### Computed longitudinal speed of sound, elastic constant C11, maximum zone-centre phonon frequency without LO shift and shear modulus for crystals of space group P-3m1

Calculations with PET-OMat-S in UPET 0.3.1 have now been completed for 7 crystals of space group P-3m1, and the table presents the resulting longitudinal speed of sound, elastic constant C11, maximum zone-centre phonon frequency without LO shift and shear modulus.

| crystal | longitudinal speed of sound (km/s) | C11 (GPa) | max. phonon at Γ, no LO shift (cm⁻¹) | shear modulus (GPa) |
|---|---|---|---|---|
| Sc5TiN6 | 9.66 | 417 | 627 | 157.8 |
| Ta2MoC3 | 6.58 | 524 | 619 | 169.2 |
| HfRu2N3 | 6.55 | 543 | 600 | 145.5 |
| Al3Co2 | 6.99 | 233 | 375 | 74.9 |
| TiNb3Al2Ru6 | 6.23 | 352 | 299 | 101.6 |
| CoAgSn2 | 3.69 | 112 | 200 | 26.4 |
| CuAuSb2 | 3.28 | 102 | 178 | 18.4 |

Crystals with a higher shear modulus tend to have a higher maximum zone-centre phonon frequency without LO shift as well, although the relation is not strict. The comparison of Ta2MoC3 with Sc5TiN6 runs against this tendency. Although the shear modulus of Ta2MoC3 is higher, at 169.2 GPa compared with 157.8 GPa, its maximum zone-centre phonon frequency without LO shift of 619 cm⁻¹ is lower than the 627 cm⁻¹ of Sc5TiN6. The maximum zone-centre phonon frequency without LO shift ranges from 178 cm⁻¹ for CuAuSb2 to 627 cm⁻¹ for Sc5TiN6.